## Calculated minimum direct gaps of crystals that contain lanthanum

The following table holds calculated values. It gives the minimum direct gaps for 7 crystals that contain lanthanum. The calculations used WC in SIESTA 5.4.2. The geometries come from an earlier relaxation with PBE, a separate method. The column for mean atomic mass needs no calculation. It is taken from the chemical formula.

\begin{tabular}{lrr}
\hline
crystal & mean atomic mass (u) & minimum direct gap (eV) \\
\hline
LaLuAl2O6 (R32) & 46.4 & 4.815 \\
LaAlO3 (I4/mcm) & 42.8 & 3.574 \\
LaTaPb2O6 (R-3) & 83.0 & 2.721 \\
LaAl2BiO6 (R32) & 49.8 & 2.628 \\
LaCuO2 (R-3m) & 58.6 & 2.537 \\
La2Ti3ZnO10 (I-4m2) & 40.4 & 2.271 \\
LaRhO3 (R-3c) & 58.0 & 0.696 \\
\hline
\end{tabular}

No clear link between the mean atomic mass and the minimum direct gap appears in this table. The 3 crystals that contain aluminium have a mean minimum direct gap of 3.672 eV. The remaining crystals have a mean of 2.056 eV.

LaCuO2 has a mean atomic mass of 58.6 u, close to the 58.0 u of LaRhO3. Its minimum direct gap of 2.537 eV is clearly apart from the 0.696 eV of LaRhO3. No crystal in the table has a minimum direct gap above that of LaLuAl2O6, which is 4.815 eV. None has a minimum direct gap below that of LaRhO3, which is 0.696 eV.

Calculations of this kind do not show whether these crystals can be made. Some of them exist only on paper.